Effective hole mass, density, volume per atom and effective electron mass of crystals that contain arsenic

The table summarizes the effective hole mass, density, volume per atom and effective electron mass computed for 9 crystals that contain arsenic, using the r2SCAN+D4 method as implemented in the unnamed plane-wave code. No conclusion on whether each of these crystals can be made is drawn from these calculations. Some of them exist only as models.

\begin{tabular}{lrrrrr}
\hline
crystal & structure & hole mass (mₑ) & density (g/cm³) & volume per atom (Å³) & electron mass (mₑ) \\
\hline
GaIn2As2P & Cm & 0.106 & 5.26 & 25.3 & 0.046 \\
AlGa3As2P2 & P-1 & 0.243 & 4.30 & 21.6 & 0.238 \\
Al4GaAsP4 & R3m & 0.348 & 3.01 & 20.7 & 0.329 \\
Al2GaSbAs2 & P3m1 & 0.198 & 4.43 & 24.7 & 0.083 \\
AlIn2AsP2 & P3m1 & 0.198 & 4.44 & 24.5 & 0.101 \\
In3AsP2 & I-4m2 & 0.127 & 5.05 & 26.4 & 0.053 \\
AlGa2AsP2 & P3m1 & 0.224 & 4.01 & 20.9 & 0.367 \\
Ga2AsP & P2\_1/m & 0.199 & 4.76 & 21.4 & 0.217 \\
Al2In4SbAs3P2 & P1 & 0.193 & 4.86 & 26.2 & 0.107 \\
\hline
\end{tabular}

Crystals with a larger effective electron mass tend to show a larger effective hole mass as well. This tendency is not followed by Al2In4SbAs3P2 and Al2GaSbAs2. Although the effective electron mass of Al2In4SbAs3P2 is larger (0.107 mₑ against 0.083 mₑ), its effective hole mass of 0.193 mₑ is smaller than the 0.198 mₑ of Al2GaSbAs2.

For the 4 crystals that contain indium, the effective electron mass averages 0.077 mₑ, against 0.247 mₑ for all other entries. The effective electron masses range from 0.046 mₑ for GaIn2As2P to 0.367 mₑ for AlGa2AsP2.